For 9 selenium vacancies, the density of states near the Fermi level and maximum shift of a host atom were calculated in VASP 6.6.1 at the r2SCAN+rVV10 level and are listed in the table.

| crystal | crystal structure | defect | DOS within 0.4 eV of the Fermi level (states/eV per atom) | max. shift of a host atom (Å) |
|---|---|---|---|---|
| NbW2MoSe8 | Pmm2 | Se vacancy (next to 1 Mo and 2 W), cell of 23 atoms | 0.282 | 0.063 |
| NbW3Se8 | Pmm2 | Se vacancy (site 1 of 4), cell of 23 atoms | 0.335 | 0.088 |
| NbWMo2Se8 | P-6m2 | Se vacancy (site 3 of 4), cell of 35 atoms | 0.268 | 0.088 |
| TaMoTe2Se2 | P3m1 | Se vacancy (next to 3 Mo), cell of 23 atoms | 0.471 | 0.105 |
| TaW2MoSe8 | Pmm2 | Se vacancy (site 3 of 4), cell of 23 atoms | 0.153 | 0.171 |
| ScGeSbSe4 | R3m | Se vacancy (next to 3 Sc), cell of 27 atoms | 0.264 | 0.293 |
| ZrMoTe2Se2 | Pm | Se vacancy (site 2 of 2), cell of 23 atoms | 0.500 | 0.412 |
| TiMo3Te6Se2 | P3m1 | Se vacancy (next to 3 Mo), cell of 35 atoms | 0.346 | 0.529 |
| PtSnSe4 | P2/m | Se vacancy (next to 1 Pt and 2 Sn), cell of 23 atoms | 0.067 | 0.710 |

We see no clear link between the maximum shift of a host atom and the density of states near the Fermi level among these crystals. Among the 4 crystals that contain tungsten, the maximum shift of a host atom averages 0.103 Å. The other crystals average 0.410 Å. Across the table the maximum shift of a host atom ranges from 0.063 Å for the Se vacancy in NbW2MoSe8 to 0.710 Å for the Se vacancy in PtSnSe4.